Calculated lattice parameter c, volume per atom and density of crystals of space group I4/mmm that contain silicon

The following 6 crystals of space group I4/mmm that contain silicon are shown with lattice parameter c, volume per atom and density. The calculations used vdW-DF-cx and were run in SIESTA 5.4.2. The mean atomic mass comes from the chemical formula, not from the calculations.

```
crystal  mean atomic mass (u)   c (Å)  volume per atom (Å³)  density (g/cm³)
Ca2SiO4                  24.6  11.675                10.721              3.8
VSi2                     35.7   7.815                12.809              4.6
Si2Sn                    58.3  10.331                19.616              4.9
NbSi2                    49.7   8.238                14.712              5.6
YNi2Si2                  52.5   9.450                14.742              5.9
YPd2Si2                  71.6   9.948                16.934              7.0
```

The lattice parameter c does not follow the density in any clear way. The lattice parameter c ranges from 7.815 Å for VSi2 to 11.675 Å for Ca2SiO4.